# Table of band gap, density and minimum optical phonon frequency, crystals of space group Cmmm

Listed: band gap, density and minimum optical phonon frequency of 12 crystals of space group Cmmm. All values were calculated with PBEsol in VASP.

```
crystal    band gap (eV)  density (g/cm³)  min. optical phonon at Γ (cm⁻¹)
HgPt3O6             0.18           12.336                               72
TiW                 0.00           12.303                              152
Co3Pd               0.00           10.141                               79
HfWO4               0.00            9.974                             -140
Nb3Cu               0.00            8.856                               89
HfTeO4              1.31            7.703                             -217
LaTaO4              2.30            7.279                             -150
ScTaO4              2.54            6.780                               47
TiGe2SnO8           1.67            5.874                              125
Si2GeSnO8           2.49            5.598                              155
ZrTi2SiO8           1.81            4.628                              -81
Mg7ZnS8             1.81            2.973                               83
```

The 8 crystals that contain oxygen have a mean band gap of 1.54 eV, the others one of 0.45 eV. A larger band gap tends to go with a lower density, though not in every case. An exception is ScTaO4: its band gap is larger than that of Mg7ZnS8 (2.54 eV against 1.81 eV), yet its density is higher (6.780 g/cm³ against 2.973 g/cm³).

Band gaps from PBEsol are, as a rule, smaller than the measured gaps. A negative value in the phonon frequency table is to be read as an imaginary frequency. This means the structure is not stable as given.